In the following table you will find 12 sheets that contain bismuth together with their layer spacing, mean nearest-neighbour distance and energy above the bulk. All of these numbers were calculated with PET-OMat-S+D3(BJ) in UPET.

```
crystal	form	layer spacing (Å)	mean nearest-neighbour distance (Å)	energy above the bulk (J/m²)
BiTeI	2 layers	6.8997	3.112	0.3
BiSbTe3	3 layers	10.1177	3.056	0.4
Bi2Te2Se	3 layers	9.8413	3.054	0.4
Bi2Te2S	3 layers	9.7483	3.004	0.4
MnBi2Te4	2 layers	13.4515	2.976	0.4
BiSb3Te3Se3	3 layers	9.7725	2.932	0.4
Bi2Se3	3 layers	9.5207	2.903	0.4
ScBiTe2S	2 layers	9.7475	2.860	0.7
YBiSe2S	3 layers	9.4157	2.785	0.4
CaBiS2F	2 layers	13.7489	2.511	0.7
Bi2S2O	2 layers	13.8265	2.504	0.7
VBiC2	3 layers	6.5662	2.015	0.7
```

Of all the crystals here, BiTeI has the largest mean nearest-neighbour distance (3.112 Å), while VBiC2 has the smallest (2.015 Å). As a tendency, the mean nearest-neighbour distance falls as the energy above the bulk rises in this table. The tendency does not hold for ScBiTe2S and YBiSe2S. The energy above the bulk of ScBiTe2S is 0.7 J/m² and that of YBiSe2S is 0.4 J/m², but the mean nearest-neighbour distance of ScBiTe2S, 2.860 Å, is larger than the 2.785 Å of YBiSe2S.